For 11 crystals that contain sulfur, the minimum direct gap and effective electron mass given below were obtained from PBE calculations performed with FLEUR. Prior to these calculations, the geometries were relaxed with PBEsol.

\begin{tabular}{lrr}
\hline
crystal & minimum direct gap (eV) & electron mass (mₑ) \\
\hline
PbS (rock salt) & 0.30 & 0.1 \\
CdPbSeS (R3m) & 0.94 & 0.2 \\
Hg2PbSeS2 (I-4m2) & 0.54 & 0.3 \\
SrS (rock salt) & 2.91 & 0.4 \\
ZnBeS2 (P-4m2) & 3.19 & 0.4 \\
Li3NbS4 (P-43m) & 3.10 & 1.9 \\
Zn3TeS2 (P3m1) & 0.34 & 0.1 \\
KInS2 (R-3m) & 2.25 & 0.2 \\
Mg3FeS8 (R-3) & 0.89 & 1.4 \\
ZnHgS2 (P3m1) & 0.49 & 0.1 \\
Mg3Se2S (I-4m2) & 2.81 & 0.2 \\
\hline
\end{tabular}

For most of the crystals, a larger effective electron mass goes together with a larger minimum direct gap. An exception is Mg3FeS8: its effective electron mass (1.4 mₑ) is larger than that of Mg3Se2S (0.2 mₑ), yet its minimum direct gap (0.89 eV) is smaller than that of Mg3Se2S (2.81 eV). The minimum direct gap is largest for ZnBeS2 (3.19 eV) and smallest for PbS (0.30 eV). Averaged over the 3 crystals that contain lead, the minimum direct gap is 0.59 eV, and over the others 2.00 eV.